## Results for crystals of space group P2/m that contain tellurium: lattice parameter b and mean nearest-neighbour distance

VASP was used to calculate lattice parameter b and mean nearest-neighbour distance at the LDA level for 8 crystals of space group P2/m that contain tellurium, and the table reports the values obtained.

```
crystal    b (Å)  mean nearest-neighbour distance (Å)
Pb3TeSe2   4.365                               3.0552
BiSbTe3    4.307                               3.0374
Bi4Te3S3   4.159                               2.8392
ScSbTe3    4.112                               2.8890
Sb4Te3S3   4.066                               2.7544
AsPTe3     3.947                               2.7736
FeRuTe4    3.900                               2.5285
ReMoTe2C2  3.151                               2.2374
```

Crystals with a larger mean nearest-neighbour distance mostly have a larger lattice parameter b as well. Compare ScSbTe3 (mean nearest-neighbour distance 2.8890 Å, lattice parameter b 4.112 Å) with Bi4Te3S3 (mean nearest-neighbour distance 2.8392 Å, lattice parameter b 4.159 Å). Here the crystal with the larger mean nearest-neighbour distance has the smaller lattice parameter b. Lattice parameter b ranges from 3.151 Å for ReMoTe2C2 to 4.365 Å for Pb3TeSe2.